Density of states near the Fermi level and defect formation energy of hydrogen interstitials

Using PBE as implemented in the unnamed code, the density of states near the Fermi level and defect formation energy of 10 hydrogen interstitials were calculated. The results are shown below.

```
crystal   crystal structure                                                                      defect  DOS within 0.4 eV of the Fermi level (states/eV per atom)  defect formation energy (eV)
Pd3PtGe4                 Pm                                            H interstitial, cell of 33 atoms                                                        0.3                         1.036
ScZnSi                P-6m2                                            H interstitial, cell of 37 atoms                                                        0.4                        −0.039
BaPd2As2             P4/mmm                                            H interstitial, cell of 31 atoms                                                        0.4                         0.068
AuPdSn8                C222                                            H interstitial, cell of 31 atoms                                                        0.4                         0.712
In2AsN                  R3m    H interstitial, −2% biaxial strain in the (0001) plane, cell of 29 atoms                                                        0.2                        −0.116
NbC               NiAs type                                            H interstitial, cell of 37 atoms                                                        0.5                         1.024
NbN                 WC type  H interstitial, −0.8% biaxial strain in the (0001) plane, cell of 37 atoms                                                        0.1                         0.915
Al                 P6_3/mmc                                            H interstitial, cell of 49 atoms                                                        0.4                         0.661
Al2Ir                P4/mmm                                            H interstitial, cell of 25 atoms                                                        0.3                        −0.609
Fe2O3                  R-3c                                            H interstitial, cell of 41 atoms                                                        0.7                         0.856
```

Of all entries, the H interstitial in Al2Ir has the lowest defect formation energy at −0.609 eV, and the H interstitial in Pd3PtGe4 the highest at 1.036 eV. No clear connection between the density of states near the Fermi level and the defect formation energy can be seen among these crystals. The defects are neutral, and their energies are given for atoms exchanged with the pure elements.